### A table of substitution energy and maximum gap near the Fermi level for bromine-doped crystals

We begin with a table of 16 bromine-doped crystals and their substitution energy and maximum gap near the Fermi level. The values come from calculations with r2SCAN, carried out in GPAW 26.7.0.

| crystal | crystal structure | defect | substitution energy (eV) | max. gap near the Fermi level (eV) |
|---|---|---|---|---|
| Sn2SeS3 | Imm2 | Br-doped, cell of 24 atoms | -0.182 | 0.9 |
| CuI | zinc blende | Br-doped, cell of 32 atoms | -0.174 | 1.6 |
| MgSe2 | Pa-3 | Br-doped, cell of 24 atoms | -0.022 | 1.0 |
| CuCl | zinc blende | Br-doped, cell of 32 atoms | 0.269 | 0.9 |
| Li2Cu2TeSe | P4mm | Br-doped, cell of 24 atoms | 0.356 | 0.5 |
| CdS2 | Pa-3 | Br-doped, cell of 24 atoms | 0.394 | 0.8 |
| NaCl | rock salt | Br-doped, cell of 32 atoms | 0.436 | 5.9 |
| Ge2TeSe | R3m | Br-doped, cell of 28 atoms | 0.463 | 0.7 |
| MgHgSe2 | R3m | Br-doped, cell of 28 atoms | 0.464 | 0.6 |
| SrCl2 | fluorite | Br-doped, cell of 24 atoms | 0.535 | 5.8 |
| Mg2Hg2SeS3 | Fmm2 | Br-doped, cell of 32 atoms | 0.540 | 1.3 |
| ZnHgS2 | Cm | Br-doped, cell of 36 atoms | 0.781 | 0.8 |
| ZnCdSeS | P3m1 | Br-doped, cell of 36 atoms | 0.897 | 1.1 |
| CuInS2 | P-4m2 | Br-doped, cell of 32 atoms | 1.241 | 0.2 |
| Mg6TeSe3S2 | P3m1 | Br-doped, cell of 48 atoms | 1.893 | 2.0 |
| ZnS | R3m | Br-doped, cell of 30 atoms | 2.538 | 2.5 |

Knowing the substitution energy of a crystal here tells us little about its maximum gap near the Fermi level. The substitution energy of Br-doped ZnS, 2.538 eV, is the highest in the table, while that of Br-doped Sn2SeS3, -0.182 eV, is the lowest.

Among the crystals, 3 contain zinc. Their mean substitution energy is 1.405 eV, against 0.478 eV for the other crystals. A similar substitution energy does not mean a similar maximum gap near the Fermi level. Br-doped SrCl2 (0.535 eV) and Br-doped Mg2Hg2SeS3 (0.540 eV) show this, with maximum gaps near the Fermi level of 5.8 eV and 1.3 eV. All defects here carry no charge. Their energies are given for atoms exchanged with the pure elements.